For 12 crystals that contain nickel, the table gives the bulk modulus, elastic constant C11 and longitudinal speed of sound as calculated with PBE in GPAW 26.7.0.

| crystal | bulk modulus (GPa) | C11 (GPa) | longitudinal speed of sound (km/s) |
|---|---|---|---|
| NiB (CsCl type) | 278 | 339.62 | 7.1 |
| Ni3Si (Cu3Au type) | 216 | 318.93 | 6.7 |
| AlNi (CsCl type) | 161 | 205.15 | 6.6 |
| NiRu2 (CdI2 type) | 256 | 477.66 | 6.3 |
| FeNi3 (Cu3Au type) | 199 | 281.85 | 6.2 |
| MnNi3 (Cu3Au type) | 179 | 254.08 | 6.0 |
| NiMoSi (half-Heusler) | 178 | 230.94 | 5.9 |
| Ni3Pt (Cu3Au type) | 207 | 287.64 | 5.1 |
| NiAs2 (fluorite) | 114 | 167.69 | 4.7 |
| Hf2NiRu (Heusler) | 172 | 216.54 | 4.3 |
| NiCu2 (fluorite) | 116 | 123.82 | 4.2 |
| NiPdBi2 (P-3m1) | 91 | 122.50 | 3.4 |

Of all crystals in the table, NiB has the highest longitudinal speed of sound (7.1 km/s) and NiPdBi2 the lowest (3.4 km/s). As a rule, where the bulk modulus is higher, the longitudinal speed of sound is higher too. One departure is seen for Ni3Pt, whose bulk modulus of 207 GPa is higher than the 161 GPa of AlNi, while its longitudinal speed of sound of 5.1 km/s is lower than the 6.6 km/s of AlNi.